## Computed values of gap between filled and empty levels, maximum atomic spin moment and distance to the site's neighbours: cobalt-doped crystals

The table lists gap between filled and empty levels, maximum atomic spin moment and distance to the site's neighbours for 9 cobalt-doped crystals, calculated with r2SCAN+rVV10 in the unnamed code.

| crystal | crystal structure | defect | gap between filled and empty levels (eV) | max. spin moment of an atom (μB) | mean distance to neighbours (Å) |
|---|---|---|---|---|---|
| HgO | P3_221 | Co-doped, cell of 24 atoms | 0.05 | 2.494 | 1.90 |
| Si | Cmcm | Co-doped, cell of 60 atoms | 0.27 | 0.954 | 2.27 |
| SiN2 | Pa-3 | Co-doped, cell of 48 atoms | 0.58 | 0.799 | 1.92 |
| NiO2 | CdI2 type | Co-doped, cell of 54 atoms | 0.78 | 0.838 | 1.86 |
| GeO2 | rutile | Co-doped, cell of 24 atoms | 0.48 | 0.770 | 1.87 |
| Bi2SeO2 | I4/mmm | Co-doped, cell of 25 atoms | 0.70 | 1.683 | 1.84 |
| LiTaO3 | R3c | Co-doped, cell of 40 atoms | 0.00 | 2.544 | 1.93 |
| ZnO | wurtzite | Co-doped, cell of 48 atoms | 0.05 | 2.506 | 1.97 |
| Cu2ZnSnS4 | I-4 | Co-doped, cell of 40 atoms | 0.00 | 2.044 | 2.24 |

Co-doped Bi2SeO2 has the smallest distance to the site's neighbours in the table, at 1.84 Å. The largest distance to the site's neighbours, 2.27 Å, is found for Co-doped Si. A larger gap between filled and empty levels mostly goes with a smaller distance to the site's neighbours in this set. An exception is Co-doped Si: its gap between filled and empty levels is larger than that of Co-doped LiTaO3 (0.27 eV against 0.00 eV), but its distance to the site's neighbours is larger (2.27 Å against 1.93 Å). For the 6 entries that contain oxygen, the mean distance to the site's neighbours is 1.90 Å, compared with 2.14 Å for all other entries.